Table of density of states near the Fermi level, outward shift of the neighbours, defect formation energy and maximum shift of a host atom for a set of nitrogen vacancies in crystals that contain nitrogen

Using VASP 6.6.1 with r2SCAN, we computed the density of states near the Fermi level, outward shift of the neighbours, defect formation energy and maximum shift of a host atom for a set of 13 nitrogen vacancies in crystals that contain nitrogen, listed in the table that follows.

```
crystal    crystal structure                                               defect  DOS within 0.4 eV of the Fermi level (states/eV per atom)  mean outward shift of neighbours (Å)  defect formation energy (eV)  max. shift of a host atom (Å)
WMoN2               P6_3/mmc                          N vacancy, cell of 31 atoms                                                      0.363                                −0.039                           1.7                           0.05
ZrHf3N4               P4/mmm  N vacancy (next to 5 Hf and 1 Zr), cell of 31 atoms                                                      0.296                                −0.007                           3.6                           0.05
Nb2CN                   R-3m                          N vacancy, cell of 27 atoms                                                      0.317                                 0.020                           1.7                           0.07
Ti8N5                  P-4m2            N vacancy (site 3 of 4), cell of 25 atoms                                                      0.595                                 0.021                           0.2                           0.10
Ta3Nb2CN4               P3m1            N vacancy (site 4 of 4), cell of 39 atoms                                                      0.250                                 0.022                           4.3                           0.03
Hf2TiCN2                P3m1           N vacancy (next to 6 Hf), cell of 23 atoms                                                      0.310                                 0.023                           3.9                           0.03
Zr3N2                   R-3c                          N vacancy, cell of 29 atoms                                                      0.536                                 0.055                           0.0                           0.06
HfTi5N6                 P2/m            N vacancy (site 3 of 4), cell of 23 atoms                                                      0.405                                 0.056                           3.2                           0.09
HfTiCN                   R3m                          N vacancy, cell of 27 atoms                                                      0.270                                 0.072                           3.3                           0.11
YSc2N3                 P-3m1           N vacancy (next to 6 Sc), cell of 23 atoms                                                      0.128                                 0.073                           4.0                           0.07
Sc3ZrN4                Pm-3m  N vacancy (next to 4 Sc and 2 Zr), cell of 31 atoms                                                      0.158                                 0.077                           4.5                           0.10
ZrTiN2                  R-3m                          N vacancy, cell of 27 atoms                                                      0.402                                 0.077                           3.3                           0.12
Ti4CN3                  Cmmm            N vacancy (site 1 of 2), cell of 31 atoms                                                      0.352                                 0.093                           3.2                           0.11
```

At the top of the range, the defect formation energy of the N vacancy in Sc3ZrN4 is highest, at 4.5 eV. At the bottom sits the N vacancy in Zr3N2, with 0.0 eV. On the whole, the density of states near the Fermi level and the defect formation energy run against each other: where the density of states near the Fermi level is higher, the defect formation energy tends to be lower. Not every crystal fits, though. The N vacancy in ZrTiN2 has a density of states near the Fermi level of 0.402 states/eV per atom against 0.317 states/eV per atom for the N vacancy in Nb2CN, but its defect formation energy, at 3.3 eV, is higher than the 1.7 eV of the N vacancy in Nb2CN. The defects are neutral, and their energies refer to atoms exchanged with the pure elements.